Change in volume per atom and distance to the site's neighbours in a set of point defects in crystals that contain barium

This table gives calculated values of the change in volume per atom and distance to the site's neighbours for 10 point defects in crystals that contain barium, with every calculation done in SIESTA at the PBE level.

| crystal | crystal structure | defect | change in volume (%) | mean distance to neighbours (Å) |
|---|---|---|---|---|
| BaSrLi2H6 | P4/mmm | 8.33% O | 0.29 | 1.859 |
| BaSrNb2O6 | P4/mmm | 16.7% N | 0.03 | 2.020 |
| Ba2NbFeO6 | P4/mmm | 16.7% N | -2.38 | 2.038 |
| Ba2LaCu3O7 | Pmmm | S-doped, cell of 26 atoms | 4.81 | 2.187 |
| BaMg4Si3 | P4/mmm | 8.33% Ge | 0.35 | 2.522 |
| BaAgAs | P6_3/mmc | Si-doped, cell of 24 atoms | 0.11 | 2.573 |
| Ba2ZrNbO6 | P4/mmm | 16.7% Cl | 20.36 | 2.601 |
| BaAl2In2 | Imm2 | 25% Si | -0.51 | 2.828 |
| BaHfGe2Cl | Cc | 25% Sn | 4.42 | 2.900 |
| BaMg2Bi2 | P-3m1 | 25% Sn | -0.72 | 2.985 |

Of all the crystals in the table, Ba2ZrNbO6 with 16.7% Cl has the largest change in volume per atom at 20.36 %, while Ba2NbFeO6 with 16.7% N has the smallest change in volume per atom at -2.38 %. In this table, the change in volume per atom and the distance to the site's neighbours do not seem to be related in any clear way.